What this table holds is the lattice parameter a and band gap of 6 crystals of space group P-43m that contain antimony. None of it is measured: every value comes from PBE+D3(BJ) calculations run in VASP 6.6.1.

| crystal | a (Å) | band gap (eV) |
|---|---|---|
| Ga4Sb3As | 6.021 | 0.000 |
| AlGa3Sb4 | 6.136 | 0.305 |
| In4Sb3As | 6.439 | 0.000 |
| Al4Sb3As | 6.035 | 0.794 |
| Al3GaSb4 | 6.151 | 0.474 |
| Ga4Sb3P | 5.960 | 0.000 |

Knowing the lattice parameter a of a crystal here doesn't tell you much about its band gap, since the two aren't related in any obvious way. The lattice parameter a of Ga4Sb3As is 6.021 Å and that of Al4Sb3As is 6.035 Å, about the same. Their band gaps, though, come out quite different: 0.000 eV and 0.794 eV.